Crystals of three elements: maximum atomic spin moments

For 15 crystals of three elements, the table gives the maximum atomic spin moments as calculated with RPBE in VASP. The crystal structures used here are relaxed beforehand with PBE. Unlike the other values, the mean atomic mass follows directly from the formula.

```
crystal             mean atomic mass (u)  max. spin moment of an atom (μB)
Mn4PdPt (R-3m)                        87                              3.94
MnGaGe (P4/nmm)                       66                              2.23
AlCoRh2 (P-3m1)                       73                              1.89
MnPdAs (P-62m)                        79                              3.82
AlCoRu2 (P-3m1)                       72                              1.57
Fe7Co4Pt3 (P4/mmm)                    87                              3.05
SrRuO3 (I4/mcm)                       47                              1.36
LaMnO3 (R-3c)                         48                              3.67
MgMnGe (P4/nmm)                       51                              2.24
YTiO3 (Pnma)                          37                              0.84
TiInO3 (R3c)                          42                              0.61
NaFeSn (P6_3/mmc)                     66                              2.72
TiIn3O6 (R3)                          49                              0.38
AlCoCu2 (P-3m1)                       53                              1.72
Fe6TeSe5 (R32)                        71                              2.82
```

Of all crystals in the table, Mn4PdPt has the largest maximum atomic spin moment (3.94 μB) and TiIn3O6 the smallest (0.38 μB). The table shows a tendency for maximum atomic spin moment and mean atomic mass to rise together.

Compare LaMnO3 with AlCoRu2: LaMnO3 has the larger maximum atomic spin moment, 3.67 μB against 1.57 μB, while its mean atomic mass of 48 u is lower than the 72 u of AlCoRu2. The 3 crystals that contain titanium have a mean maximum atomic spin moment of 0.61 μB, the others one of 2.59 μB.